The table lists 10 point defects in crystals that contain lead with their distance to the site's neighbours and maximum gap near the Fermi level. We calculate all values with PBEsol in VASP.

```
crystal    crystal structure                             defect  mean distance to neighbours (Å)  max. gap near the Fermi level (eV)
Ba2TiPbO6              Fm-3m                            16.7% N                           2.0902                               0.381
Pb2SeS                  C2/m                           6.25% Al                           2.5858                               0.471
MgPbSeS                  R3m                           14.3% Cl                           2.9397                               0.743
PbPTe3                     –  As-doped, sheet, cell of 30 atoms                           2.5710                               0.890
La2PbS4                I-42d         Au-doped, cell of 28 atoms                           2.9814                               1.372
BaPbS2                  R-3m         As-doped, cell of 28 atoms                           3.0854                               1.382
Ti3PbO7               P2_1/m         Sn-doped, cell of 44 atoms                           2.3951                               1.443
BaTi2PbO6               I4mm         Zr-doped, cell of 30 atoms                           2.0519                               1.904
Ba2ZrPbO6              Fm-3m         Ca-doped, cell of 40 atoms                           2.9419                               2.407
Al2PbS4                 Cccm         Zn-doped, cell of 28 atoms                           2.3391                               2.509
```

In this table the maximum gap near the Fermi level and the distance to the site's neighbours show no clear relation.